**Computed electron affinity, ionisation energy and minimum direct gap across films that contain aluminium**

Here you will find 10 films that contain aluminium together with their electron affinity, ionisation energy and minimum direct gap. Every value comes from a revPBE calculation run in Quantum ESPRESSO. The structures used here were relaxed beforehand with PBE.

```
crystal         crystal structure                     film  electron affinity (eV)  ionisation energy (eV)  minimum direct gap (eV)
AlBN2(11-20)                  R3m                    8.6 Å                     2.4                    4.92                    2.601
ScAlGa2O6(100)                  –  12 Å, Sc at the surface                     2.9                    6.38                    3.446
AlGaO3(100)                     –  12 Å, Al at the surface                     3.6                    6.69                    3.095
Al2PN(11-20)                 P3m1                    7.0 Å                     3.6                    5.25                    1.611
AlBSbAs(11-20)                R3m                    3.9 Å                     3.9                    5.20                    1.350
AlGa2SbP2(010)                  –  12 Å, Sb at the surface                     3.9                    4.17                    0.642
Al2SbP(110)                     –   8 Å, Sb at the surface                     4.1                    4.27                    0.505
AlGa2InO6(100)                  –  12 Å, In at the surface                     4.1                    6.47                    2.392
AlGa2P3(010)                    –   12 Å, P at the surface                     4.2                    5.44                    1.845
AlP(110)                        –    8 Å, P at the surface                     4.2                    5.72                    1.860
```

The ionisation energy spans from 4.17 eV for AlGa2SbP2(010) up to 6.69 eV for AlGaO3(100). As a rule of thumb for this set, the higher the ionisation energy, the larger the minimum direct gap, with some exceptions.

An example that goes the other way: the ionisation energy of AlGa2P3(010) (5.44 eV) is higher than that of AlBN2(11-20) (4.92 eV), and still AlGa2P3(010) has a smaller minimum direct gap, 1.845 eV compared with 2.601 eV. Grouping the rows helps here: the crystals that contain oxygen, 3 in all, have a mean ionisation energy of 6.51 eV, and the others have a mean of 5.00 eV.